We calculate the Poisson's ratio and bulk modulus of 10 crystals that contain oxygen with MACE-MPA-0, using MACE, and collect the values in the table below.

```
crystal    structure  Poisson's ratio  bulk modulus (GPa)
GaCuSi2O6         R3            0.382              184.31
ZrHfTeSO2       P2_1            0.381              111.38
GaCuW2O8          P2            0.351              143.75
YMg2NbO6          Cc            0.349               97.83
ZrTiO4          R-3m            0.341              236.70
YScTi2O6      P2_1/c            0.323              136.78
ZrHfPb2O6        R3m            0.303              126.12
Hf2GeSnO8       Cmm2            0.282              190.80
Ba2ZrTiO6     P4/mmm            0.254              155.16
SiCO4         C222_1            0.084               53.65
```

SiCO4 marks the lower end of the Poisson's ratio values with 0.084, and GaCuSi2O6 the upper end with 0.382. Sorting by bulk modulus leaves the Poisson's ratio without a recognizable pattern.